## Indium-doped crystals compared by maximum gap near the Fermi level, change in volume per atom, distance to the site's neighbours and substitution energy

Take 12 indium-doped crystals. Their maximum gap near the Fermi level, change in volume per atom, distance to the site's neighbours and substitution energy were worked out with r2SCAN in VASP 6.6.1, and that is what the table shows.

```
crystal,crystal structure,defect,max. gap near the Fermi level (eV),change in volume (%),mean distance to neighbours (Å),substitution energy (eV)
Al2CdSO3,R-3m,"In-doped, cell of 28 atoms",1.480,0.702,2.2322,0.405
RbCdF3,cubic perovskite,"In-doped, cell of 35 atoms",3.662,0.772,2.1301,0.545
Si3Ge,Pmc2_1,"In-doped, cell of 32 atoms",0.244,1.428,2.5424,1.169
SiGe,P6_3mc,"In-doped, cell of 32 atoms",0.248,1.879,2.5337,0.951
Mg2SeS,R3m,"In-doped, cell of 28 atoms",2.000,1.984,2.7243,2.794
GeSiC2,P-4m2,"In-doped, cell of 32 atoms",1.637,2.199,2.1521,2.763
SiGeSn2O8,Cmmm,"In-doped, cell of 48 atoms",2.204,2.290,2.1264,1.807
Si5SnC6,Cm,"In-doped, cell of 36 atoms",2.444,2.551,2.1811,3.320
Zn3Si2GeN6,P31m,"In-doped, cell of 36 atoms",0.587,2.695,2.1431,2.450
Zn2SeS,P-4m2,"In-doped, cell of 32 atoms",1.734,2.852,2.6120,1.857
Zn2TeSe,R3m,"In-doped, cell of 28 atoms",0.985,3.064,2.7562,1.637
Ge2SiN4,spinel,"In-doped, cell of 28 atoms",1.517,3.141,2.1458,2.890
```

Of all the crystals here, the change in volume per atom is largest for In-doped Ge2SiN4 (3.141 %) and smallest for In-doped Al2CdSO3 (0.702 %). There is a tendency here: where the substitution energy is higher, the change in volume per atom is usually larger too. Compare In-doped Mg2SeS with In-doped Zn2TeSe. The substitution energy is higher for In-doped Mg2SeS (2.794 eV against 1.637 eV), but the change in volume per atom of In-doped Mg2SeS is smaller (1.984 % against 3.064 %). The 3 crystals that contain zinc have a mean change in volume per atom of 2.870 %, while the others average 1.883 %. The energies are for atoms exchanged with the pure elements, and the defects are neutral.